# A table of volume per atom and effective hole mass for crystals of space group P3m1 that contain sulfur

The table below collects the volume per atom and effective hole mass for 12 crystals of space group P3m1 that contain sulfur, computed with r2SCAN+rVV10 in the unnamed code.

| crystal | volume per atom (Å³) | hole mass (mₑ) |
|---|---|---|
| In4Se3S | 28.76 | 0.25 |
| GaIn3Se3S | 27.42 | 0.26 |
| Ga8Te2Se3S3 | 24.76 | 0.27 |
| In8Te2Se3S3 | 29.66 | 0.28 |
| Al8Te2Se3S3 | 25.20 | 0.32 |
| Hf2SeS3 | 23.06 | 0.32 |
| Zr2SeS3 | 23.52 | 0.34 |
| Al4Se3S | 24.21 | 0.54 |
| Sn4Se7S | 25.94 | 0.57 |
| Ga2GeSb2S7 | 21.11 | 0.63 |
| WMo3SeS7 | 18.38 | 1.02 |
| Sn4SeS7 | 23.52 | 1.50 |

If we look down the effective hole mass column, Sn4SeS7 has the largest effective hole mass, 1.50 mₑ, while In4Se3S has the smallest effective hole mass, 0.25 mₑ. Broadly, crystals with a larger volume per atom have a smaller effective hole mass, though not every pair follows this. Take Sn4Se7S and Hf2SeS3, though. The volume per atom of Sn4Se7S is larger, 25.94 Å³ to 23.06 Å³, but its effective hole mass, at 0.57 mₑ, is larger than the 0.32 mₑ of Hf2SeS3. If we take just the 3 crystals that contain indium, their effective hole mass averages 0.26 mₑ, against 0.61 mₑ for the other crystals.